### Calculated maximum shift of a host atom, maximum gap near the Fermi level and maximum atomic spin moment of point defects in crystals that contain sodium

The table lists the maximum shift of a host atom, maximum gap near the Fermi level and maximum atomic spin moment of 10 point defects in crystals that contain sodium, calculated with PBE in VASP 6.6.1.

| crystal | crystal structure | defect | max. shift of a host atom (Å) | max. gap near the Fermi level (eV) | max. spin moment of an atom (μB) |
|---|---|---|---|---|---|
| K2NaGaP2 | Ibam | Na vacancy, cell of 23 atoms | 0.28 | 1.138 | 0.097 |
| NaLiSiH6 | F-43m | H vacancy, cell of 35 atoms | 0.11 | 1.086 | 0.100 |
| NaInO2 | R-3m | Na vacancy, +2.4% biaxial strain in the (0001) plane, cell of 27 atoms | 0.09 | 1.720 | 0.107 |
| NaO | P-62m | Na vacancy (site 1 of 2), cell of 35 atoms | 0.18 | 1.777 | 0.128 |
| Na5ReO6 | C2/m | Na vacancy (site 3 of 3), cell of 35 atoms | 0.11 | 2.168 | 0.163 |
| Na6BrCl5 | Cmmm | Na vacancy (site 3 of 4), cell of 23 atoms | 0.15 | 4.812 | 0.175 |
| NaLiTaNbO6 | C2 | Na interstitial, cell of 31 atoms | 0.19 | 3.613 | 0.303 |
| KNaBr2F8 | I422 | Br interstitial, cell of 25 atoms | 1.35 | 1.791 | 0.338 |
| NaSbO3 | Fd-3m | Sb vacancy, cell of 39 atoms | 0.52 | 0.732 | 0.600 |
| Na5CoSO2 | P4/mmm | B interstitial, cell of 37 atoms | 1.54 | 0.685 | 1.756 |

The largest maximum shift of a host atom belongs to the B interstitial in Na5CoSO2, at 1.54 Å. The smallest maximum shift of a host atom belongs to the Na vacancy in NaInO2, at 0.09 Å. Where the maximum shift of a host atom is larger, the maximum atomic spin moment is usually larger too. One case against the trend: for the Na vacancy in K2NaGaP2 the maximum shift of a host atom is 0.28 Å and the maximum atomic spin moment is 0.097 μB, for the Na vacancy in Na5ReO6 the maximum shift of a host atom is 0.11 Å and the maximum atomic spin moment is 0.163 μB. The larger maximum shift of a host atom here comes with the smaller maximum atomic spin moment.